Listed here are the band gaps of 15 crystals of space group R3, as obtained from AM05 calculations run in VASP. The calculations used structures that had first been relaxed with PBEsol. The mean atomic mass in the table is not a result of the calculations. It follows directly from the formula.

| crystal | mean atomic mass (u) | band gap (eV) |
|---|---|---|
| Mg2SiGeO6 | 24.5 | 4.7 |
| Al4Ga3InO12 | 31.2 | 3.5 |
| Al2GaInO6 | 33.5 | 3.1 |
| LaAl2GaO6 | 35.9 | 4.0 |
| LaSc2GaO6 | 39.5 | 4.4 |
| Al4CoNi3 | 42.9 | 0.0 |
| SiGeSn2O6 | 43.4 | 2.1 |
| CoNi3Si4 | 43.4 | 0.0 |
| Hf3Si3N8 | 52.3 | 2.7 |
| HfZnCdSnO6 | 57.1 | 2.3 |
| MnAlBi2O6 | 59.6 | 0.0 |
| CoNi3Ge4 | 65.7 | 0.0 |
| LiHf2BiO6 | 66.9 | 3.1 |
| Pt3TeO6 | 80.9 | 0.0 |
| SrSnSb | 109.4 | 0.0 |

If one sorts the crystals by mean atomic mass, the band gap mostly moves the other way: a higher mean atomic mass tends to come with a smaller band gap. One exception is LiHf2BiO6. Its mean atomic mass is higher than that of Al4CoNi3 (66.9 u against 42.9 u), and still its band gap, at 3.1 eV, is larger than that of Al4CoNi3, at 0.0 eV. The mean atomic mass hardly differs between Al4CoNi3 (42.9 u) and SiGeSn2O6 (43.4 u), while the band gap does: 0.0 eV for Al4CoNi3, 2.1 eV for SiGeSn2O6. If we separate the 3 crystals that contain cobalt from the rest, their mean band gap is 0.0 eV, against 2.5 eV for the rest.